Each row is one of 8 crystals that contain lithium. The columns give Young's modulus, refractive index and maximum zone-centre phonon frequency without LO shift. Every value was calculated with PBEsol, using Quantum ESPRESSO 7.5.

| crystal | structure | Young's modulus (GPa) | long-wavelength refractive index | max. phonon at Γ, no LO shift (cm⁻¹) |
|---|---|---|---|---|
| LiZnP | half-Heusler | 133 | 3.2 | 378.5 |
| LiI | wurtzite | 13 | 1.8 | 307.2 |
| LiI | zinc blende | 13 | 1.8 | 269.1 |
| LiPF6 | R-3 | 39 | 1.4 | 801.4 |
| LiNbO3 | R3c | 165 | 2.3 | 876.8 |
| CsLiTe | P4/nmm | 25 | 2.2 | 311.3 |
| LiGaO2 | R-3m | 205 | 1.9 | 568.3 |
| LiTaO3 | R3c | 221 | 2.3 | 908.3 |

Sorting by Young's modulus roughly sorts by maximum zone-centre phonon frequency without LO shift too. The crystals with a higher Young's modulus mostly show a higher maximum zone-centre phonon frequency without LO shift. Compare LiZnP with LiPF6. The Young's modulus of LiZnP is higher, at 133 GPa against 39 GPa. The maximum zone-centre phonon frequency without LO shift of LiZnP is lower, at 378.5 cm⁻¹ against 801.4 cm⁻¹. This breaks the trend. The highest maximum zone-centre phonon frequency without LO shift belongs to LiTaO3, at 908.3 cm⁻¹. The lowest belongs to LiI (zinc blende), at 269.1 cm⁻¹.